We used VASP with r2SCAN to calculate the ionisation energy and electron affinity of 17 films with (111) faces, and the table summarizes what came out. The geometries used here come from earlier relaxations with PBE.

```
crystal        crystal structure                              film  ionisation energy (eV)  electron affinity (eV)
Si3F(111)                      –  10 Å, H-capped, F at the surface                   6.959                    5.82
Sr3H4Br2(111)                  –           10 Å, Br at the surface                   7.024                    4.64
Mg2Sn(111)                     –           12 Å, Mg at the surface                   3.462                    3.01
SrF2(111)                      –            10 Å, F at the surface                   8.074                    0.99
BaF2(111)               fluorite                            18.0 Å                   7.597                    0.75
Mg2Pb(111)          antifluorite                             8.0 Å                   3.626                    3.09
Rb2SnBr6(111)              Fm-3m                            19.1 Å                   6.710                    4.89
Sr3Cl2F4(111)                  –           10 Å, Cl at the surface                   8.989                    3.13
Cs2TeCl6(111)              Fm-3m                            12.5 Å                   6.318                    3.26
Ge(111)                  diamond                  10.0 Å, H-capped                   4.682                    4.07
K2PdCl6(111)               Fm-3m                            17.2 Å                   7.193                    5.73
Rb2TeCl6(111)              Fm-3m                             6.1 Å                   6.398                    3.38
YB6(111)                   Pm-3m                             4.7 Å                   4.579                    4.36
Ca2HF3(111)                    –            13 Å, H at the surface                   6.269                    1.17
CaF2(111)                      –            13 Å, F at the surface                   8.483                    1.00
Cs2SnI6(111)               Fm-3m                            13.9 Å                   6.001                    5.29
Si(111)                  diamond                   9.5 Å, H-capped                   4.992                    3.62
```

No consistent trend links the electron affinity to the ionisation energy in these data. The 6 crystals that contain fluorine have a mean electron affinity of 2.14 eV, compared with 4.12 eV for the others.